## Notes on maximum shift of a host atom, maximum gap near the Fermi level and outward shift of the neighbours in nitrogen vacancies in crystals that contain nitrogen

The table lists maximum shift of a host atom, maximum gap near the Fermi level and outward shift of the neighbours for 10 nitrogen vacancies in crystals that contain nitrogen, all calculated with PBEsol in Quantum ESPRESSO.

| crystal | crystal structure | defect | max. shift of a host atom (Å) | max. gap near the Fermi level (eV) | mean outward shift of neighbours (Å) |
|---|---|---|---|---|---|
| InAlN2 | P3m1 | N vacancy (site 5 of 6), cell of 35 atoms | 0.351 | 0.569 | 0.0 |
| InN | wurtzite | N vacancy, −1.5% biaxial strain in the (0001) plane, cell of 35 atoms | 0.082 | 0.769 | −0.1 |
| Sc5GaN6 | P-6m2 | N vacancy (site 4 of 4), cell of 35 atoms | 0.119 | 0.309 | 0.1 |
| Sc5InN6 | P2/m | N vacancy (site 4 of 4), cell of 23 atoms | 0.076 | 0.471 | 0.1 |
| Si3Ge3N8 | P-6 | N vacancy (next to 1 Ge and 2 Si), cell of 27 atoms | 0.323 | 0.715 | −0.1 |
| GaAl3N4 | Pm-3m | N vacancy (next to 6 Al), cell of 31 atoms | 0.029 | 1.792 | 0.0 |
| GaInN2 | R3m | N vacancy (next to 3 Ga and 1 In), cell of 27 atoms | 0.330 | 1.411 | 0.0 |
| YSc4N5 | I4/m | N vacancy (next to 4 Sc and 2 Y), cell of 39 atoms | 0.129 | 0.214 | 0.1 |
| GaN | wurtzite | N vacancy, cell of 35 atoms | 0.060 | 2.171 | −0.1 |
| YSc5N6 | P2/m | N vacancy (site 2 of 4), cell of 23 atoms | 0.085 | 0.281 | 0.1 |

Most crystals with a larger maximum gap near the Fermi level have a smaller outward shift of the neighbours, but the trend is not strict. Compare the N vacancy in GaAl3N4 with the N vacancy in Si3Ge3N8: the N vacancy in GaAl3N4 has the larger maximum gap near the Fermi level (1.792 eV against 0.715 eV) but the larger outward shift of the neighbours (0.0 Å against −0.1 Å). For the 4 entries that contain scandium, the mean maximum gap near the Fermi level comes to 0.319 eV, against 1.238 eV for the others.